## Calculated effective hole mass, Poisson's ratio, lattice thermal conductivity at 300 K and Debye temperature of crystals of space group P-6m2

Below are effective hole mass, Poisson's ratio, lattice thermal conductivity at 300 K and Debye temperature of 6 crystals of space group P-6m2, all computed with PBEsol using VASP 6.6.1.

```
crystal	hole mass (mₑ)	Poisson's ratio	lattice thermal conductivity at 300 K (W/(m K))	elastic Debye temperature (K)
BaLiBi	0.08	0.2191	3.03	188
CsZnSb	0.11	0.2324	2.10	187
CsZnAs	0.15	0.2328	2.69	220
MgZnO2	1.00	0.3392	28.32	507
LaScO3	1.49	0.3551	9.95	379
LaLuO3	1.74	0.3403	11.19	314
```

MgZnO2 shows the highest lattice thermal conductivity at 300 K here (28.32 W/(m K)), while CsZnSb shows the lowest (2.10 W/(m K)). Where the lattice thermal conductivity at 300 K is higher, the Debye temperature is usually higher too. One case against the tendency is BaLiBi versus CsZnAs: lattice thermal conductivity at 300 K 3.03 W/(m K) against 2.69 W/(m K), but Debye temperature 188 K against 220 K, so the Debye temperature of BaLiBi is lower.